Calculations with r2SCAN in VASP 6.6.1 gave the band gap and effective electron mass listed here for 7 crystals that contain nitrogen. All structures had first been relaxed with PBE. The mean atomic mass followed directly from the chemical formula.

\begin{tabular}{lrrr}
\hline
crystal & band gap (eV) & mean atomic mass (u) & electron mass (mₑ) \\
\hline
YSc2In2N5 (Imm2) & 1.4 & 47.85 & 0.3 \\
ScInN2 (P4/mmm) & 0.9 & 46.95 & 0.1 \\
Al2GaP2N (I-4m2) & 0.7 & 33.27 & 0.2 \\
Si3N4 (P31c) & 5.3 & 20.04 & 0.7 \\
AlNO4 (P3\_121) & 6.0 & 17.50 & 0.6 \\
AlNO4 (P6\_3mc) & 4.9 & 17.50 & 0.7 \\
B3PN2 (Imm2) & 1.0 & 15.24 & 0.3 \\
\hline
\end{tabular}

Crystals with a larger effective electron mass mostly had a larger band gap as well. A counterexample was AlNO4 (P6_3mc) compared with AlNO4 (P3_121). Its effective electron mass of 0.7 mₑ exceeded the 0.6 mₑ of AlNO4 (P3_121), but its band gap of 4.9 eV was smaller than the 6.0 eV of AlNO4 (P3_121).